The table gives calculated volume per atom and elastic constant C13 for 12 crystals of space group P3m1. The calculations were done in UPET at the PET-OMat-S level.

| crystal | volume per atom (Å³) | C13 (GPa) |
|---|---|---|
| HfMoN2 | 11.1 | 231.16 |
| Ta2W3CN4 | 10.7 | 204.15 |
| CrWP2 | 13.6 | 162.91 |
| Ni2Ru2SiGe | 12.5 | 142.06 |
| TiMoGe | 16.8 | 89.75 |
| Al4Ni3Cu2Pt | 14.0 | 83.92 |
| In7Pd2Sn3 | 26.3 | 39.71 |
| Ge4SnC | 21.8 | 39.24 |
| Mg3Zn5SeS7 | 21.7 | 36.92 |
| Al4In2BiAs4P | 26.2 | 34.19 |
| GaAuBi2 | 33.6 | 32.84 |
| ZnCd5Te4Se2 | 33.0 | 24.25 |

When we compare the volume per atom with the elastic constant C13, we see that a larger volume per atom usually comes with a lower elastic constant C13. One case that goes against this is In7Pd2Sn3 compared with Mg3Zn5SeS7. With a volume per atom of 26.3 Å³ against 21.7 Å³, In7Pd2Sn3 has the larger volume per atom, but its elastic constant C13 of 39.71 GPa is higher than the 36.92 GPa of Mg3Zn5SeS7. GaAuBi2 comes out with the largest volume per atom in the table, 33.6 Å³, while Ta2W3CN4 has the smallest, 10.7 Å³.